The table lists the effective electron mass and band gap of 7 crystals that contain sulfur. All values were calculated with PW91 in FLEUR. Relaxation of the structures was done earlier, with PBEsol. PW91 tends to give band gaps below the measured ones.

| crystal | structure | electron mass (mₑ) | band gap (eV) |
|---|---|---|---|
| NaIn2AgS4 | C2/m | 0.2 | 0.935 |
| MgZnCd2S4 | P3m1 | 0.2 | 1.631 |
| NaBiS2 | R-3m | 0.2 | 1.487 |
| MgZnCdS3 | P3m1 | 0.2 | 0.796 |
| BaNa4S2Br2 | P4/mmm | 0.3 | 2.236 |
| SrS | rock salt | 0.4 | 2.426 |
| Li5AgSO2 | P4/mmm | 0.8 | 2.561 |

The largest value of the band gap is 2.561 eV, for Li5AgSO2. The smallest is 0.796 eV, for MgZnCdS3. Crystals with a larger effective electron mass mostly have a larger band gap.